## Band gaps of crystals with the rock-salt structure that contain chlorine

For 6 crystals with the rock-salt structure that contain chlorine, band gaps were calculated with rSCAN, using Quantum ESPRESSO. The results are tabulated below. All structures were relaxed with r2SCAN before these calculations. Mean atomic mass is not a calculated result. It follows from the formula.

```
crystal,mean atomic mass (u),band gap (eV)
CsCl,84.2,5.34
NaCl,29.2,5.87
RbCl,60.5,5.39
LiCl,21.2,7.11
AgCl,71.7,1.39
KCl,37.3,5.68
```

LiCl has the largest band gap, 7.11 eV. AgCl has the smallest, 1.39 eV. Mean atomic mass and band gap tend to move in opposite directions: where mean atomic mass is higher, band gap is usually smaller. The tendency does not hold for CsCl and AgCl. Despite a higher mean atomic mass (84.2 u against 71.7 u), CsCl has a larger band gap, 5.34 eV against 1.39 eV. Band gap drops steadily along the series LiCl 7.11 eV, NaCl 5.87 eV, KCl 5.68 eV, RbCl 5.39 eV, CsCl 5.34 eV.